# Crystals that contain oxygen and their calculated band gaps

What you see in the table are the band gaps of 8 crystals that contain oxygen, calculated with r2SCAN using VASP. We took the structures as relaxed with PBE and did not relax them again. We didn't compute the mean atomic mass. It is set by the formula of each crystal.

\begin{tabular}{lrrr}
\hline
crystal & structure & mean atomic mass (u) & band gap (eV) \\
\hline
ZrSiO4 & C2 & 30.6 & 5.43 \\
CsLiNb2O6 & R3 & 42.2 & 4.37 \\
LuY2ScO6 & P3m1 & 49.4 & 4.11 \\
LaYAl2O6 & P4/mmm & 37.8 & 3.65 \\
Si2GeSnO8 & Cmm2 & 31.3 & 2.80 \\
InCuO2 & R-3m & 52.6 & 0.55 \\
Ba2NbInO6 & P4/mmm & 57.8 & 0.47 \\
PrTiSO2 & P4/mmm & 50.6 & 0.00 \\
\hline
\end{tabular}

If you scan the band gap column, the top value belongs to ZrSiO4 with 5.43 eV and the bottom value to PrTiSO2 with 0.00 eV. If you sort by band gap, the mean atomic mass tends to drop as you go along. It is a tendency, not a strict rule. Not every pair fits. For CsLiNb2O6 the band gap is 4.37 eV and for Si2GeSnO8 it is 2.80 eV, so CsLiNb2O6 is ahead there. Its mean atomic mass, however, is higher: 42.2 u for CsLiNb2O6, 31.3 u for Si2GeSnO8.